Listed below are 12 crystals that contain arsenic together with their band gaps. These values were obtained from calculations with LAK performed in VASP 6.6.1. Structural relaxation had been carried out separately, with PBE, prior to these calculations. The mean atomic mass required no calculation of the crystal and was obtained from the formula alone.

```
crystal             band gap (eV)  mean atomic mass (u)
Ga4In2As3P3 (P3m1)          0.381                    69
Ga4SbAs2P (P-42m)           0.694                    73
AlIn3As3P (Pm)              1.085                    78
Sn3As4 (I-43d)              0.437                    94
CsKCr4As4 (C2/m)            0.000                    68
AlInAs2 (R3m)               1.282                    73
Sn4As (I4/mmm)              0.000                   110
Ga4As3N (R3m)               0.000                    65
Ga3Sb2As (P3m1)             0.000                    88
Hg3BiAs (Cmme)              0.000                   177
RuAs2 (Pnnm)                0.701                    84
Li2As3 (C2/m)               0.987                    48
```

Among the crystals in the table, 3 contain indium. Their mean band gap was 0.916 eV, while that of the others was 0.313 eV. No clear relation between the band gap and the mean atomic mass was evident in this table.